### A comparison of density of states near the Fermi level and change in volume per atom across point defects in crystals that contain silicon

Using r2SCAN in the unnamed plane-wave code, I worked out the density of states near the Fermi level and change in volume per atom for 16 point defects in crystals that contain silicon, and these calculated values make up the table below.

| crystal | crystal structure | defect | DOS within 0.4 eV of the Fermi level (states/eV per atom) | change in volume (%) |
|---|---|---|---|---|
| Si2Ge3Sn5 | R3m | Al-doped, cell of 30 atoms | 0.101 | -1.503 |
| HfNi2Si2 | I4/mmm | W-doped, cell of 45 atoms | 0.504 | -1.030 |
| Pd2Si | P-62m | Cu-doped, cell of 27 atoms | 0.176 | -0.704 |
| Si5Ge3SnC3 | Cm | 8.33% P | 0.113 | -0.294 |
| Si7Sn3 | R3m | 4.76% As | 0.108 | 0.343 |
| LaRu3Si2 | P6/mmm | 16.7% Ga | 0.742 | 0.583 |
| BaMg2Zn2Si3 | P-4m2 | Cs-doped, cell of 32 atoms | 0.176 | 1.129 |
| CoPtSi2 | Pmc2_1 | 6.25% In | 0.234 | 1.996 |
| ZrTiSi4 | Amm2 | Sb-doped, cell of 30 atoms | 0.293 | 2.286 |
| CoSi2 | fluorite | Ir-doped, cell of 24 atoms | 0.333 | 2.619 |
| Si3GeSn2C4 | P3m1 | P-doped, cell of 40 atoms | 0.093 | 2.763 |
| Si2Ge3C | Imm2 | 6.67% Bi | 0.106 | 2.815 |
| PtSi | Pnma | 12.5% Sn | 0.234 | 4.096 |
| WSiGe | I4mm | 20% In | 0.258 | 4.270 |
| CoNiSi2 | Pmn2_1 | 12.5% Sb, −1.5% biaxial strain in the (100) plane | 0.290 | 4.307 |
| Ti4Si5Ge3 | C2 | 20% Sb | 0.312 | 6.000 |

Looking at the change in volume per atom, the two ends of the range are Ti4Si5Ge3 with 20% Sb at 6.000 % and Al-doped Si2Ge3Sn5 at -1.503 %. No clear trend links the change in volume per atom to the density of states near the Fermi level in this set of results. For the 4 crystals that contain tin, the average change in volume per atom comes to 0.327 %, against 2.364 % for the remaining crystals.